Mean nearest-neighbour distances in crystals that contain niobium from calculations

For 9 crystals that contain niobium, the mean nearest-neighbour distances were calculated with PET-OMAD-S. The calculations were done in UPET. The table shows the results. The mean atomic mass column was not calculated. It comes from the formula of each crystal.

| crystal | mean atomic mass (u) | mean nearest-neighbour distance (Å) |
|---|---|---|
| Li2TaNbO6 (R3) | 38.37 | 1.946 |
| Ta2NbSi3C6 (P3m1) | 50.93 | 1.958 |
| Nb3Ru2N5 (R-3m) | 55.09 | 2.129 |
| Nb3W3C5 (Cm) | 80.94 | 2.162 |
| Ti3Nb3Al2C4 (P3m1) | 43.69 | 2.254 |
| Zr2NbRu3Si3 (Amm2) | 73.65 | 2.538 |
| Nb5VAs2 (P-4m2) | 83.16 | 2.579 |
| TaNbAl6 (C2/m) | 54.47 | 2.703 |
| NbBiTe2 (P-3m1) | 139.27 | 2.965 |

Crystals with a larger mean nearest-neighbour distance tend to have a higher mean atomic mass as well. This is a general trend and not a strict rule. Comparing TaNbAl6 and Nb3W3C5 shows an exception. The mean nearest-neighbour distance is larger for TaNbAl6 (2.703 Å) than for Nb3W3C5 (2.162 Å). The mean atomic mass, however, is lower for TaNbAl6 (54.47 u) than for Nb3W3C5 (80.94 u). Another case is Ti3Nb3Al2C4 compared with Nb3Ru2N5. Here Ti3Nb3Al2C4 has 2.254 Å for the mean nearest-neighbour distance and Nb3Ru2N5 has 2.129 Å. For the mean atomic mass, the value of Ti3Nb3Al2C4 is 43.69 u and that of Nb3Ru2N5 is 55.09 u. This means that Ti3Nb3Al2C4 has the larger mean nearest-neighbour distance but a lower mean atomic mass.